Calculated densities of states near the Fermi level of crystals that contain yttrium

We report calculated densities of states near the Fermi level for 7 crystals that contain yttrium. Calculations used WC in Quantum ESPRESSO. The calculations used structures relaxed at the r2SCAN level. The mean atomic masses listed are formula-based values, not calculation results.

| crystal | structure | DOS within 0.2 eV of the Fermi level (states/eV per atom) | mean atomic mass (u) |
|---|---|---|---|
| Y3Mg3Ag2Hg | Amm2 | 1.027 | 84.0 |
| Y3Mg3Ag2Au | Amm2 | 0.961 | 83.6 |
| Y3TlP4 | Pm-3m | 0.258 | 74.4 |
| Y3InP4 | Pm-3m | 0.220 | 63.2 |
| Y2NiO4 | I4/mmm | 0.219 | 42.9 |
| Y3AlP4 | Pm-3m | 0.195 | 52.2 |
| YAgSn | P6_3mc | 0.173 | 105.2 |

The highest density of states near the Fermi level is found for Y3Mg3Ag2Hg, the lowest density of states near the Fermi level for YAgSn. Mean atomic mass varies independently of density of states near the Fermi level across the listed crystals, as far as the table shows. The 3 crystals that contain silver have a mean density of states near the Fermi level of 0.720 states/eV per atom, against 0.223 states/eV per atom for the remainder.